Aluminium vacancies in crystals that contain silver: computed outward shift of the neighbours and maximum shift of a host atom

Calculations with PBEsol in VASP 6.6.1 were carried out for 7 aluminium vacancies in crystals that contain silver, and the resulting outward shift of the neighbours and maximum shift of a host atom are collected in the table.

| crystal | crystal structure | defect | mean outward shift of neighbours (Å) | max. shift of a host atom (Å) |
|---|---|---|---|---|
| Al6CoCu2Ag | P3m1 | Al vacancy (next to 1 Ag, 6 Al, 1 Co and 3 Cu), cell of 29 atoms | −0.10 | 0.32 |
| AlGaAg2Te4 | I-4 | Al vacancy, cell of 31 atoms | −0.24 | 0.24 |
| Al9CuAgIr | P4mm | Al vacancy (next to 8 Al and 4 Ir), cell of 23 atoms | −0.09 | 0.16 |
| Al2CoAg | P4/mmm | Al vacancy, cell of 31 atoms | 0.05 | 0.14 |
| Al6Ag | C2/m | Al vacancy (next to 3 Ag and 9 Al), cell of 27 atoms | −0.06 | 0.11 |
| AlAg | WC type | Al vacancy, +0.8% biaxial strain in the (0001) plane, cell of 35 atoms | −0.03 | 0.07 |
| ScAlAg2 | Heusler | Al vacancy, cell of 31 atoms | 0.00 | 0.02 |

The smallest outward shift of the neighbours is obtained for the Al vacancy in AlGaAg2Te4 (−0.24 Å) and the largest outward shift of the neighbours for the Al vacancy in Al2CoAg (0.05 Å). Outward shift of the neighbours and maximum shift of a host atom run roughly against each other: the crystals with a larger outward shift of the neighbours mostly have a smaller maximum shift of a host atom. An exception is found for the Al vacancy in Al2CoAg and the Al vacancy in AlAg: the Al vacancy in Al2CoAg has the larger outward shift of the neighbours of the two (0.05 Å against −0.03 Å), yet its maximum shift of a host atom is larger (0.14 Å against 0.07 Å).